Computed band gap, effective hole mass and mean nearest-neighbour distance across a set of crystals that contain nitrogen

This table reports the band gap, effective hole mass and mean nearest-neighbour distance of 7 crystals that contain nitrogen, calculated with r2SCAN+rVV10 using VASP.

<table>
<tr><th>crystal</th><th>structure</th><th>band gap (eV)</th><th>hole mass (mₑ)</th><th>mean nearest-neighbour distance (Å)</th></tr>
<tr><td>BAsN2</td><td>R3m</td><td>1.58</td><td>1.4</td><td>1.703</td></tr>
<tr><td>Hf3N4</td><td>I-43d</td><td>2.21</td><td>1.3</td><td>2.045</td></tr>
<tr><td>ScB2N3</td><td>Fmm2</td><td>1.11</td><td>1.1</td><td>1.545</td></tr>
<tr><td>YScAlInN4</td><td>P2/m</td><td>1.85</td><td>0.8</td><td>2.199</td></tr>
<tr><td>GaB2PN2</td><td>I-4m2</td><td>1.16</td><td>0.3</td><td>1.779</td></tr>
<tr><td>GaB5P3N3</td><td>Amm2</td><td>0.79</td><td>0.2</td><td>1.617</td></tr>
<tr><td>InB5P3N3</td><td>Amm2</td><td>0.69</td><td>0.2</td><td>1.643</td></tr>
</table>

With 2.21 eV, Hf3N4 shows the largest band gap in the table, while the smallest band gap, 0.69 eV, belongs to InB5P3N3. Crystals with a larger mean nearest-neighbour distance tend to have a larger band gap as well. This does not hold for InB5P3N3 compared with ScB2N3. With a larger mean nearest-neighbour distance, 1.643 Å versus 1.545 Å, InB5P3N3 nonetheless has a smaller band gap, 0.69 eV versus 1.11 eV. Averaged over the 3 entries that contain phosphorus, the band gap is 0.88 eV, whereas the remaining crystals average 1.69 eV.